UPET was used with PET-OMat-S to calculate the mean nearest-neighbour distance and formation energy of the 17 crystals that contain germanium tabulated below.

| crystal | structure | mean nearest-neighbour distance (Å) | formation energy (eV/atom) |
|---|---|---|---|
| Nb2Si2Ge3C | Amm2 | 2.190 | 0.451 |
| SiGe2C5 | I-42m | 1.746 | 0.428 |
| Si3Ge4C | Cm | 2.196 | 0.260 |
| Si4Ge5Sn | R3m | 2.442 | 0.064 |
| Si7Ge8Sn | Pm | 2.431 | 0.048 |
| Co4NiRuGe4 | P4/mmm | 2.500 | -0.044 |
| Cd2Ge2As3P | C2 | 2.471 | -0.083 |
| LiMgGa2Ge2 | P3m1 | 2.711 | -0.144 |
| GeSn2Te3 | P-3m1 | 3.113 | -0.219 |
| LiFe6Si2Ge2 | R3m | 2.427 | -0.235 |
| Ru2SiGe | P4/mmm | 2.586 | -0.393 |
| PdRuSiGe | P2_1 | 2.502 | -0.423 |
| TiVSi3Ge | C222 | 2.530 | -0.438 |
| Ir2SiGe | Pmn2_1 | 2.462 | -0.494 |
| Zr3TiSi4Ge4 | C222 | 2.670 | -0.509 |
| ZrTi3Si3Ge | Pm | 2.539 | -0.743 |
| Zr3Ti3SiGe2 | P-62m | 2.690 | -0.773 |

At 0.451 eV/atom, the formation energy of Nb2Si2Ge3C is the highest in the table, whereas that of Zr3Ti3SiGe2, at -0.773 eV/atom, is the lowest. Sorting the table by mean nearest-neighbour distance shows that the formation energy is mostly lower where the mean nearest-neighbour distance is larger, though not in every case. LiMgGa2Ge2 and Ir2SiGe go against this tendency. The mean nearest-neighbour distance of LiMgGa2Ge2 is larger (2.711 Å compared with 2.462 Å), but its formation energy, at -0.144 eV/atom, is higher than the -0.494 eV/atom of Ir2SiGe. Of the crystals in the table, 3 contain carbon. Their mean formation energy is 0.380 eV/atom, whereas the others average -0.313 eV/atom.